**Crystals that contain ruthenium: shortest interatomic distance and c/a ratio**

The calculations used PBEsol as implemented in the unnamed plane-wave code. They were carried out for 7 crystals that contain ruthenium. The table gives the resulting shortest interatomic distance and c/a ratio.

\begin{tabular}{lrr}
\hline
crystal & shortest distance (Å) & c/a \\
\hline
TaRu (P4/mmm) & 2.728 & 1.12 \\
NbRu (P4/mmm) & 2.727 & 1.12 \\
ZrRuAs (P-62m) & 2.515 & 0.59 \\
YRu3Si2 (P6/mmm) & 2.403 & 0.66 \\
RuS2 (CdCl2 type) & 2.346 & 4.82 \\
SrRuO3 (I4/mcm) & 1.972 & 1.44 \\
RuO2 (rutile) & 1.933 & 0.69 \\
\hline
\end{tabular}

The shortest interatomic distances and the c/a ratios of these crystals appear unrelated.